The table below has 13 crystals that contain strontium in it. The columns are minimum optical phonon frequency, mean nearest-neighbour distance, density of states near the Fermi level and maximum zone-centre phonon frequency without LO shift. None of it is measured. It all comes from PBEsol runs in the unnamed code.

```
crystal     structure  min. optical phonon at Γ (cm⁻¹)  mean nearest-neighbour distance (Å)  DOS within 0.2 eV of the Fermi level (states/eV per atom)  max. phonon at Γ, no LO shift (cm⁻¹)
SrSi2       CdI2 type                              157                                2.648                                                      0.236                                 417.4
SrNiGe3          I4mm                              111                                2.523                                                      0.330                                 241.9
Sr2TiFeO6      P4/mmm                              111                                2.052                                                      0.181                                 708.8
Ba2SrSi6         C2/m                               79                                2.669                                                      0.289                                 415.7
SrZnGaPt          R3m                               76                                2.691                                                      0.442                                 213.1
Sr2CdPt           R3m                               64                                2.980                                                      0.614                                 167.9
SrCuSO           Cmcm                               50                                2.136                                                      0.185                                 535.1
SrGa2Pt3       P6/mmm                               49                                2.675                                                      0.260                                 242.9
Sr2ZrNbO6      P4/mmm                              -34                                2.192                                                      0.213                                 721.6
Sr2HfRuO6        I4/m                              -36                                2.108                                                      0.268                                 814.1
SrSnSe3      P6_3/mmc                              -78                                2.856                                                      0.453                                 211.7
Ba2SrRuSe6        R-3                             -119                                2.677                                                      0.849                                 220.7
SrHgCl3           R3c                             -180                                2.865                                                      0.360                                 200.5
```

Now compare the mean nearest-neighbour distance with the maximum zone-centre phonon frequency without LO shift. A larger mean nearest-neighbour distance mostly comes with a lower maximum zone-centre phonon frequency without LO shift. But look at Ba2SrSi6 and SrNiGe3. Ba2SrSi6 has the larger mean nearest-neighbour distance, 2.669 Å against 2.523 Å. Yet its maximum zone-centre phonon frequency without LO shift is higher: 415.7 cm⁻¹ against 241.9 cm⁻¹.

Here's a pair worth a look. Mean nearest-neighbour distance: 2.136 Å for SrCuSO, 2.108 Å for Sr2HfRuO6. Close. Maximum zone-centre phonon frequency without LO shift: 535.1 cm⁻¹ and 814.1 cm⁻¹. Not close. The mean nearest-neighbour distance runs from 2.052 Å for Sr2TiFeO6 up to 2.980 Å for Sr2CdPt. Let's read the phonon table. Any frequency below zero is an imaginary frequency. When one shows up, this form of the structure is not stable.